**Calculated mean nearest-neighbour distance and density of states near the Fermi level for crystals that contain mercury**

Listed here are 14 crystals that contain mercury together with their mean nearest-neighbour distance and density of states near the Fermi level, which were obtained from r2SCAN+D3(BJ) calculations in VASP. As for the mean atomic mass, it is fixed by the formula and does not depend on the calculations.

```
crystal,structure,mean nearest-neighbour distance (Å),mean atomic mass (u),DOS within 0.2 eV of the Fermi level (states/eV per atom)
HgGeF6,P4/mmm,1.927,48,0.10
RbHgBr3,cubic perovskite,3.001,105,0.15
HgCl,CsCl type,3.102,118,0.89
Hg2SnPbO5,P3m1,2.256,90,0.16
HgSiF6,P4/mmm,1.857,43,0.08
HgSbAs,R3m,2.905,132,0.17
HgS,P3_121,2.659,116,0.29
ZnHgSe2,C2/m,2.559,106,0.34
HgGeH6,Fm-3m,1.726,35,0.12
HgI,zinc blende,3.104,164,0.82
HgF,wurtzite,2.421,110,0.26
HgSbAs,P3m1,2.837,132,0.28
HgCl,rock salt,2.951,118,0.56
HgSbAs,C2/m,2.679,132,0.31
```

Crystals with a higher density of states near the Fermi level tend to have a higher mean atomic mass as well. One deviation concerns ZnHgSe2 and HgSbAs (R3m), where the density of states near the Fermi level is higher for ZnHgSe2 (0.34 states/eV per atom, compared with 0.17 states/eV per atom for HgSbAs (R3m)) but the mean atomic mass of ZnHgSe2 (106 u) is lower than that of HgSbAs (R3m) (132 u). On average, crystals that contain fluorine (3 of them) show a density of states near the Fermi level of 0.15 states/eV per atom, and the others one of 0.37 states/eV per atom.